**Calculated minimum direct gap and density for crystals of space group I-4m2**

Using VASP with PBEsol, we calculated the minimum direct gap and density for 9 crystals of space group I-4m2. The table shows what came out.

| crystal | minimum direct gap (eV) | density (g/cm³) |
|---|---|---|
| ScPbSe2I | 1.085 | 5.282 |
| Al3Ga4BiAs6 | 0.266 | 5.045 |
| Cd5Se4S | 0.547 | 5.490 |
| Ga4InN5 | 0.987 | 6.356 |
| Mg3Cd2O5 | 0.886 | 4.635 |
| ZrHfTi2O8 | 3.489 | 5.650 |
| Mg2Cd3Te5 | 1.252 | 5.018 |
| Cd5Se2S3 | 0.721 | 5.187 |
| NbAlSiGeO8 | 3.753 | 4.754 |

Sorting by minimum direct gap leaves the density without a clear pattern.